## Results for crystals that contain lead: mean nearest-neighbour distance and formation energy

For 11 crystals that contain lead, the mean nearest-neighbour distance and formation energy were calculated with WC using GPAW 26.7.0, and the results are collected in the table below. The calculations do not produce the mean atomic mass, which is determined by the formula of each crystal.

```json
[
  {"crystal": "BaGe2PbO6 (Fm-3m)", "mean nearest-neighbour distance (Å)": 2.1033, "formation energy (eV/atom)": -1.798, "mean atomic mass (u)": 58.6},
  {"crystal": "SnPbTe2 (P4/mmm)", "mean nearest-neighbour distance (Å)": 3.1799, "formation energy (eV/atom)": -0.323, "mean atomic mass (u)": 145.3},
  {"crystal": "GeSn2Pb (P3m1)", "mean nearest-neighbour distance (Å)": 2.7508, "formation energy (eV/atom)": 0.171, "mean atomic mass (u)": 129.3},
  {"crystal": "SrCu4PbO4 (I-4m2)", "mean nearest-neighbour distance (Å)": 1.9620, "formation energy (eV/atom)": -0.998, "mean atomic mass (u)": 61.3},
  {"crystal": "BaZrSnPbO6 (F-43m)", "mean nearest-neighbour distance (Å)": 2.2278, "formation energy (eV/atom)": -2.432, "mean atomic mass (u)": 65.0},
  {"crystal": "PbSe (rock salt)", "mean nearest-neighbour distance (Å)": 3.0477, "formation energy (eV/atom)": -0.537, "mean atomic mass (u)": 143.1},
  {"crystal": "Pb3TeSeS (P3m1)", "mean nearest-neighbour distance (Å)": 3.0306, "formation energy (eV/atom)": -0.473, "mean atomic mass (u)": 143.4},
  {"crystal": "Sc2Pd2Pb (P4/mbm)", "mean nearest-neighbour distance (Å)": 2.8012, "formation energy (eV/atom)": -0.803, "mean atomic mass (u)": 102.0},
  {"crystal": "LaRhPb3 (I4mm)", "mean nearest-neighbour distance (Å)": 2.7996, "formation energy (eV/atom)": -0.367, "mean atomic mass (u)": 172.7},
  {"crystal": "Ti2GePbO6 (P4mm)", "mean nearest-neighbour distance (Å)": 1.9407, "formation energy (eV/atom)": -2.309, "mean atomic mass (u)": 47.2},
  {"crystal": "PbTe (P6_3/mmc)", "mean nearest-neighbour distance (Å)": 3.1316, "formation energy (eV/atom)": -0.222, "mean atomic mass (u)": 167.4}
]
```

There is a broad tendency for a higher mean atomic mass to go with a higher formation energy. The tendency does not hold for LaRhPb3 and GeSn2Pb. The mean atomic mass is 172.7 u for LaRhPb3 and 129.3 u for GeSn2Pb, while the formation energy is -0.367 eV/atom and 0.171 eV/atom respectively, so the formation energy of LaRhPb3 is lower. For the 4 entries that contain oxygen, the mean formation energy comes to -1.884 eV/atom. For all other entries it is -0.365 eV/atom.